# Films with (110) faces, calculated mean nearest-neighbour distance and surface energy

Values of mean nearest-neighbour distance and surface energy for 20 films with (110) faces follow. They were calculated with EAM in LAMMPS.

| crystal | crystal structure | film | mean nearest-neighbour distance (Å) | surface energy (J/m²) |
|---|---|---|---|---|
| AlNi(110) | CsCl type | 6.1 Å | 2.433 | 1.91 |
| FeCoNiPt(110) | P4mm | 5.5 Å | 2.470 | 2.30 |
| FeNi2Pt(110) | Pmmm | 6.3 Å | 2.476 | 2.19 |
| Cu(110) | fcc | 5.1 Å | 2.488 | 1.47 |
| Fe2NiPt(110) | Pmmm | 6.3 Å | 2.493 | 2.13 |
| Ni2Pt(110) | I4/mmm | 3.7 Å | 2.510 | 2.44 |
| FeNiPt2(110) | Pmmm | 6.5 Å | 2.537 | 2.42 |
| NiPt(110) | P4/mmm | 11.4 Å | 2.570 | 2.48 |
| CoPt(110) | P4/mmm | 7.5 Å | 2.580 | 2.55 |
| ZrNi(110) | Cmcm | 6.3 Å | 2.584 | 2.36 |
| NiAg2Pd(110) | Pmmm | 6.9 Å | 2.653 | 1.16 |
| Ru(110) | fcc | 16.0 Å | 2.698 | 2.90 |
| TaMo4(110) | I4/m | 9.9 Å | 2.719 | 2.44 |
| WMo(110) | CsCl type | 17.9 Å | 2.727 | 2.39 |
| TiTa4Mo5(110) | P4/mmm | 9.0 Å | 2.743 | 2.07 |
| TaMo(110) | CsCl type | 9.0 Å | 2.750 | 2.16 |
| Nb(110) | bcc | 9.4 Å | 2.767 | 2.04 |
| Au(110) | fcc | 13.2 Å | 2.776 | 0.98 |
| Ta8Au(110) | I4/mmm | 13.6 Å | 2.826 | 2.13 |
| Ta(110) | bcc | 21.1 Å | 2.827 | 1.97 |

The mean nearest-neighbour distance ranges from 2.433 Å for AlNi(110) to 2.827 Å for Ta(110). No clear link between mean nearest-neighbour distance and surface energy appears in these data.